The table below lists defect formation energy and gap between filled and empty levels for 11 point defects in crystals that contain carbon, all calculated with PBE in SIESTA.

| crystal | crystal structure | defect | defect formation energy (eV) | gap between filled and empty levels (eV) |
|---|---|---|---|---|
| Na2CO3 | C2/m | O vacancy (site 1 of 2), cell of 35 atoms | 4.70 | 3.0 |
| SiSn3C4 | P-43m | O interstitial, cell of 33 atoms | -0.56 | 1.2 |
| Si5GeC4 | I-4 | Ge vacancy, cell of 39 atoms | 2.09 | 0.5 |
| SiC | P6_3mc | Si vacancy (site 2 of 2), −1.5% biaxial strain in the (0001) plane, cell of 31 atoms | 6.90 | 0.4 |
| HfSiC2 | R3m | C vacancy (next to 3 Hf and 1 Si), cell of 27 atoms | 1.25 | 0.3 |
| Si2CN4 | Aea2 | Si vacancy, cell of 27 atoms | 11.02 | 0.1 |
| Ru4Ge3C | R3 | Ru vacancy (site 1 of 2), cell of 31 atoms | 0.73 | 0.0 |
| TiSiC2 | P6_3mc | H interstitial, cell of 33 atoms | 0.67 | 0.0 |
| CaCN2 | R-3m | N-on-C antisite, cell of 32 atoms | 3.25 | 0.0 |
| Si6SnC | P-42m | Cu interstitial, cell of 33 atoms | 0.32 | 0.0 |
| Si2SnC3 | P3m1 | C vacancy (site 4 of 6), cell of 35 atoms | 3.84 | 0.0 |

For these crystals, the defect formation energy does not follow the gap between filled and empty levels in any consistent way. Defect energies here are for neutral defects, with atoms taken from or given to the pure elements.